## Calculated mean nearest-neighbour distance and density for crystals of space group P3m1 that contain selenium

The table below lists mean nearest-neighbour distance and density for 8 crystals of space group P3m1 that contain selenium. All values were calculated with PET-MAD-S 1.6+D3(BJ) in UPET 0.3.1.

```
crystal	mean nearest-neighbour distance (Å)	density (g/cm³)
HgPbSe2	2.73	6.900
Ga2Tl2TeSe3	2.63	6.638
Ga2TeSe	2.50	5.263
Al4Se3S	2.41	3.252
Ga4Se3S	2.42	4.826
Cd3TeSeS	2.62	5.480
MgBeSe2	2.31	3.739
In4Se3S	2.61	5.304
```

Crystals with a higher density mostly have a larger mean nearest-neighbour distance as well. It is a tendency, not a strict rule. MgBeSe2 is one case that doesn't fit. Its density of 3.739 g/cm³ is higher than the 3.252 g/cm³ of Al4Se3S. Its mean nearest-neighbour distance of 2.31 Å is smaller than the 2.41 Å of Al4Se3S. In the series Al4Se3S 2.41 Å, Ga4Se3S 2.42 Å, In4Se3S 2.61 Å, one element moves down its group. Each step raises the mean nearest-neighbour distance.